Crystals that contain rhodium compared by density of states near the Fermi level, maximum atomic spin moment and degree of spin polarisation near the Fermi level

Here we compare 8 crystals that contain rhodium. We calculate their density of states near the Fermi level, maximum atomic spin moment and degree of spin polarisation near the Fermi level with LDA (VWN), using FLEUR. The structures come from an earlier relaxation with PBE. Unlike the other columns, the mean atomic mass is not a calculated result but follows from the formula.

| crystal | DOS within 0.2 eV of the Fermi level (states/eV per atom) | max. spin moment of an atom (μB) | degree of spin polarisation (%) | mean atomic mass (u) |
|---|---|---|---|---|
| Co2NiRh (P3m1) | 1.2 | 1.7 | 32 | 69.9 |
| Fe3RhN (Pm-3m) | 1.1 | 2.4 | 20 | 56.9 |
| MnCd2Rh (Heusler) | 0.7 | 3.7 | 30 | 95.7 |
| Fe2CoRh (Cmcm) | 1.0 | 2.9 | 72 | 68.4 |
| CoRh (R-3m) | 1.6 | 1.8 | 20 | 80.9 |
| Co2Rh (CdI2 type) | 1.4 | 1.8 | 27 | 73.6 |
| FePdRh2 (P4mm) | 1.5 | 2.8 | 4 | 92.0 |
| NiPt2Rh (P3m1) | 1.8 | 0.8 | 24 | 137.9 |

On the whole, the crystals with the larger maximum atomic spin moment have the lower density of states near the Fermi level. The tendency fails for FePdRh2 against Co2NiRh: the maximum atomic spin moment of FePdRh2 is larger (2.8 μB versus 1.7 μB), and still its density of states near the Fermi level is higher (1.5 states/eV per atom versus 1.2 states/eV per atom).